Computed density of states near the Fermi level and mean nearest-neighbour distance for single layers

For 11 single layers, the density of states near the Fermi level and mean nearest-neighbour distance were obtained from PBE calculations in CP2K and are collected in the following table.

```
crystal       DOS within 0.2 eV of the Fermi level (states/eV per atom)  mean nearest-neighbour distance (Å)
HfWTe4                                                             0.73                               2.8050
Ta4PSe                                                             0.39                               2.6720
Zr2SnTeSe3S2                                                       0.21                               2.6659
Ta2SiSe2                                                           0.35                               2.5688
GaAuTeSe                                                           0.65                               2.5688
TiSnSe3S                                                           0.20                               2.5461
Ta2Se3S                                                            0.69                               2.5337
Nb3SnSe2S6                                                         0.41                               2.5209
Ta3SeS5                                                            0.53                               2.4854
NbFeSe4                                                            0.29                               2.4632
VW2SeS5                                                            0.32                               2.4031
```

No clear relation between the density of states near the Fermi level and the mean nearest-neighbour distance is apparent in this table. The mean density of states near the Fermi level amounts to 0.27 states/eV per atom for the 3 crystals that contain tin and to 0.49 states/eV per atom for the others. The density of states near the Fermi level ranges from 0.20 states/eV per atom for TiSnSe3S to 0.73 states/eV per atom for HfWTe4.